For 8 sheets that contain selenium, the mean nearest-neighbour distance and energy above the bulk were calculated with SevenNet-0+D3(BJ), using SevenNet 0.13.0. The results are given in the following table.

| crystal | form | mean nearest-neighbour distance (Å) | energy above the bulk (J/m²) |
|---|---|---|---|
| GaInSeS | single layer | 2.507 | 0.306 |
| SnSeS | single layer | 2.640 | 0.316 |
| ScSb3Te5Se | single layer | 2.859 | 0.402 |
| BiSbSe3 | 2 layers | 2.863 | 0.409 |
| GaTlSeS | 4 layers | 2.528 | 0.432 |
| MoSeS | 2 layers | 2.452 | 0.498 |
| AlAuSe2 | 3 layers | 2.442 | 0.512 |
| W2SeS3 | 2 layers | 2.423 | 0.518 |

The data indicate that a smaller mean nearest-neighbour distance is usually found alongside a higher energy above the bulk. BiSbSe3 and GaInSeS do not follow the tendency. The energy above the bulk is 0.409 J/m² for BiSbSe3 and 0.306 J/m² for GaInSeS, so higher for BiSbSe3, while the mean nearest-neighbour distance of BiSbSe3 (2.863 Å) is larger than that of GaInSeS (2.507 Å). The highest energy above the bulk in the table is that of W2SeS3, at 0.518 J/m², and the lowest is that of GaInSeS, at 0.306 J/m².